# Band gap and mean nearest-neighbour distance across crystals of space group R-3

11 crystals of space group R-3 listed. Their band gap and mean nearest-neighbour distance were calculated with r2SCAN, run in GPAW 26.7.0. Mean atomic mass here is a formula value, not an output of the runs.

```
crystal   band gap (eV)  mean atomic mass (u)  mean nearest-neighbour distance (Å)
CsSbF6              6.6                    46                                2.042
BaSnF6              6.5                    46                                2.076
KTaO3               5.0                    54                                2.077
ZnSiO3              4.7                    28                                1.815
Ca3WO6              3.8                    40                                2.041
AlInO3              3.3                    38                                1.937
MnZnC2O6            3.2                    24                                1.460
SiGe3O8             2.4                    31                                1.847
NiSnO3              1.9                    45                                2.033
PdPt3As8            0.0                   108                                2.447
Pd3PtAs8            0.0                    93                                2.451
```

Trend: higher mean atomic mass, larger mean nearest-neighbour distance. It holds for most rows, not all. Not all pairs follow. For NiSnO3, mean atomic mass is 45 u and mean nearest-neighbour distance is 2.033 Å. For Ca3WO6, mean atomic mass is 40 u and mean nearest-neighbour distance is 2.041 Å. So the higher mean atomic mass comes with the smaller mean nearest-neighbour distance here. Pd3PtAs8 has the largest mean nearest-neighbour distance in the table, 2.451 Å. MnZnC2O6 has the smallest, 1.460 Å.